Calculation of maximum zone-centre phonon frequency without LO shift and elastic constant C12 for crystals that contain lead

The maximum zone-centre phonon frequency without LO shift and elastic constant C12 of 12 crystals that contain lead have been calculated with PET-OMAD-S, using UPET. The results are collected in the following table.

```
crystal     structure  max. phonon at Γ, no LO shift (cm⁻¹)  C12 (GPa)
V6GePb          P-6m2                                 297.1     386.38
SiGePbC          P3m1                                 732.7      51.31
CaLi2PbO4       I-42m                                 535.7      49.69
GeSnPbC          P3m1                                 592.3      46.47
Cd2SnPb2S5        R3m                                 237.9      43.14
Cd5PbSe6        P-3m1                                 156.9      41.07
Li4Au2GePb        R3m                                 360.6      38.54
SiPb3           P-4m2                                 262.6      25.16
Ge2SnPb         P-4m2                                 210.5      23.01
CdPbTe2          P3m1                                 143.3      21.02
PbS         rock salt                                  71.2      11.69
La2Sc2SiPb       I4mm                                 243.8       4.83
```

A tendency is seen for the elastic constant C12 to rise with the maximum zone-centre phonon frequency without LO shift: a higher maximum zone-centre phonon frequency without LO shift mostly goes with a higher elastic constant C12. Against the trend, a higher maximum zone-centre phonon frequency without LO shift is found for GeSnPbC than for V6GePb (592.3 cm⁻¹ and 297.1 cm⁻¹), whereas the elastic constant C12 of GeSnPbC is lower: 46.47 GPa, compared with 386.38 GPa. A deviation of the same kind is observed for La2Sc2SiPb relative to Cd5PbSe6. The maximum zone-centre phonon frequency without LO shift of La2Sc2SiPb is higher, at 243.8 cm⁻¹ against 156.9 cm⁻¹, but a lower elastic constant C12 is obtained for it (4.83 GPa against 41.07 GPa). The highest elastic constant C12 in the table is found for V6GePb (386.38 GPa), the lowest for La2Sc2SiPb (4.83 GPa).